In this example we consider 12 crystals that contain cadmium. For each of them the formation energy and shear modulus were calculated at the SevenNet-l3i5 level using SevenNet, and the results are collected in the following table.

```
crystal	formation energy (eV/atom)	shear modulus (GPa)
ZnAl4CdO8 (F-43m)	-2.52	74.85
MgCdS2O8 (Amm2)	-1.61	24.01
Mg3Zn4CdO8 (R-3m)	-1.75	55.07
Al4CdCuO8 (F-43m)	-2.34	56.21
CdHgTeS (P3m1)	-0.29	10.48
Cd3HgSeS3 (Pm)	-0.52	14.76
ZnCdSn2O6 (Cm)	-1.42	29.11
MgCd3Se3S (R3m)	-0.78	15.79
CaCdGeP2 (P6_3mc)	-0.43	13.87
CdSbO3 (R3)	-1.21	30.27
Ga2Cd3Pt3 (Pmm2)	-0.29	15.34
La2CdCu2 (Cmmm)	-0.29	13.43
```

- Broadly speaking, the formation energy decreases as the shear modulus increases in this set, so that a higher shear modulus generally means a lower formation energy.
- The tendency does not hold for every pair. Compare CdSbO3 and MgCdS2O8: CdSbO3 has the higher shear modulus (30.27 GPa against 24.01 GPa), while its formation energy is higher (-1.21 eV/atom against -1.61 eV/atom).
- Averaged over the 6 crystals that contain oxygen, the formation energy comes to -1.81 eV/atom, compared with -0.43 eV/atom for the others.